**Crystals of space group R-3m that contain tellurium: Fermi velocity and minimum optical phonon frequency**

Below are 10 crystals of space group R-3m that contain tellurium. For each one the table gives the Fermi velocity and minimum optical phonon frequency, as calculated with PBEsol in VASP 6.6.1.

| crystal | mean Fermi velocity (×10⁵ m/s) | min. optical phonon at Γ (cm⁻¹) |
|---|---|---|
| Sc2GeTe | 5.9 | 127 |
| HgPbTe2 | 7.1 | 52 |
| LiCoTe2 | 2.7 | 108 |
| ZnPbTe2 | 6.1 | 18 |
| In2TeSe | 8.3 | 81 |
| LiInTe2 | 3.8 | 46 |
| GaHgTe2 | 10.4 | 61 |
| GaInTe2 | 9.4 | 89 |
| AlCuTe2 | 6.0 | 54 |
| InAuTe2 | 7.9 | 52 |

In this table, minimum optical phonon frequency and Fermi velocity show no clear relation to each other. At the top end of the minimum optical phonon frequency range sits Sc2GeTe with 127 cm⁻¹, and at the bottom end sits ZnPbTe2 with 18 cm⁻¹.